# Band gap, density, mean nearest-neighbour distance and formation energy of crystals of space group Imm2 that contain selenium: calculated values

Calculations were carried out with SIESTA at the PBEsol level for 16 crystals of space group Imm2 that contain selenium. The band gap, density, mean nearest-neighbour distance and formation energy obtained are listed below.

```
crystal        band gap (eV)  density (g/cm³)  mean nearest-neighbour distance (Å)  formation energy (eV/atom)
Be4CdSe4S               2.80              4.5                                 2.21                     −0.7048
Mg4CdSe4S               2.22              3.5                                 2.54                     −1.1281
Mg2CdSe2S               2.04              3.7                                 2.51                     −1.0589
Mg5ZnHg2Se4S4           1.44              4.3                                 2.48                     −0.9860
Zn4CdSe4S               1.29              5.1                                 2.43                     −0.6173
Zn2CdSe2S               1.27              5.1                                 2.41                     −0.6355
Pb4TeSe3                0.95              6.8                                 2.98                     −0.3816
Mn2CdSe2S               0.37              4.6                                 2.46                     −0.3867
Sc2GeTe3Se              0.17              5.6                                 2.77                     −0.9290
Zn2SnTeSe2              0.00              6.5                                 2.75                     −0.3166
Hg2SnTeSe2              0.00              8.8                                 2.88                     −0.3032
Cu2GeSe3                0.00              5.5                                 2.40                     −0.1460
Cd2SnTeSe2              0.00              6.9                                 2.88                     −0.4143
Ge2SnTeSe2              0.00              5.9                                 2.80                     −0.2753
CdHg4Se4S               0.00              7.4                                 2.61                     −0.3334
CdHg2Se2S               0.00              7.0                                 2.58                     −0.3820
```

A mean band gap of 1.90 eV is obtained for the 3 crystals that contain magnesium, compared with 0.53 eV for the rest. A tendency is observed for the density to be lower where the band gap is larger.

Not every pair fits. For Pb4TeSe3 the band gap is 0.95 eV and the density is 6.8 g/cm³. For Cu2GeSe3 they are 0.00 eV and 5.5 g/cm³. The density of Pb4TeSe3 is higher, although its band gap is larger. An exception is likewise recorded for Be4CdSe4S relative to Mg2CdSe2S. The larger band gap belongs to Be4CdSe4S, at 2.80 eV against 2.04 eV, yet a density of 4.5 g/cm³ is obtained for Be4CdSe4S, which is higher than the 3.7 g/cm³ of Mg2CdSe2S. The band gaps from PBEsol are in most cases smaller than those found by measurement.